Each row is one of 8 crystals of space group P6_3/mmc that contain tellurium. The columns give formation energy and volume per atom. Every value was calculated with PBE+D3(BJ), using VASP.

| crystal | formation energy (eV/atom) | volume per atom (Å³) |
|---|---|---|
| BiTe | 0.18 | 40.449 |
| NiTe2 | −0.14 | 22.497 |
| Mg2BiTe2 | −0.27 | 28.277 |
| Mg2PTe2 | −0.27 | 23.134 |
| Mg2SbTe2 | −0.28 | 27.185 |
| Mg2AsTe2 | −0.29 | 24.480 |
| GaTe | −0.30 | 29.928 |
| NbTe2 | −0.45 | 24.893 |

Knowing the formation energy of a crystal here says little about its volume per atom. Down one group: Mg2PTe2 −0.27 eV/atom, Mg2AsTe2 −0.29 eV/atom, Mg2SbTe2 −0.28 eV/atom, Mg2BiTe2 −0.27 eV/atom. The formation energy does not change in one direction throughout.